For this part of the work we calculated the surface energy and mean nearest-neighbour distance of 8 films with (001) faces, using SevenNet-0 as implemented in SevenNet, and the results are collected in the table below.

| crystal | crystal structure | film | surface energy (J/m²) | mean nearest-neighbour distance (Å) |
|---|---|---|---|---|
| Hf2TiC3(001) | Immm | 14.3 Å | 3.19 | 2.224 |
| TaNO(001) | C2/m | 6.4 Å | 1.05 | 1.941 |
| SnO2(001) | Pa-3 | 7.7 Å | 1.32 | 2.043 |
| GdN(001) | rock salt | 19.7 Å | 0.74 | 2.418 |
| ScS(001) | rock salt | 7.7 Å | 0.48 | 2.565 |
| ZnF2(001) | rutile | 6.3 Å | 0.56 | 1.943 |
| HfC(001) | rock salt | 9.3 Å | 1.72 | 2.260 |
| Al9Rh2(001) | P2_1/c | 13.0 Å | 1.07 | 2.489 |

Of all the entries, Hf2TiC3(001) shows the highest surface energy, namely 3.19 J/m², and ScS(001) the lowest, namely 0.48 J/m². Within this set, the mean nearest-neighbour distance does not follow the surface energy in any recognisable way. The mean nearest-neighbour distance of TaNO(001) and of Al9Rh2(001) differs clearly (1.941 Å and 2.489 Å) even though their surface energy is nearly identical (1.05 J/m² and 1.07 J/m²).